**Computed data for crystals of space group P-43m that contain antimony: lattice parameter a, longitudinal speed of sound and Poisson's ratio**

All values in the table were calculated with MACE-MPA-0 in MACE and give the lattice parameter a, longitudinal speed of sound and Poisson's ratio of 8 crystals of space group P-43m that contain antimony.

| crystal | a (Å) | longitudinal speed of sound (km/s) | Poisson's ratio |
|---|---|---|---|
| Ta4Fe4BiSb3 | 5.92 | 5.0 | 0.3657 |
| Ta4Fe4Bi3Sb | 5.96 | 4.4 | 0.3834 |
| Zn3Sb2P4 | 6.00 | 3.8 | 0.4324 |
| Zr4CoIr3Sb4 | 6.28 | 5.0 | 0.3170 |
| Ga3InSb4 | 6.31 | 3.8 | 0.2900 |
| Sc4Pd3PtSb4 | 6.37 | 4.5 | 0.3252 |
| Sc4PdPt3Sb4 | 6.37 | 4.4 | 0.3124 |
| GdY3Ni4Sb4 | 6.39 | 4.8 | 0.2607 |

Of all entries, GdY3Ni4Sb4 has the largest lattice parameter a and Ta4Fe4BiSb3 the smallest lattice parameter a, with 6.39 Å and 5.92 Å. A higher Poisson's ratio mostly goes with a smaller lattice parameter a. Against this tendency, Zn3Sb2P4 has a higher Poisson's ratio than Ta4Fe4BiSb3 (0.4324 and 0.3657) and still a larger lattice parameter a (6.00 Å and 5.92 Å).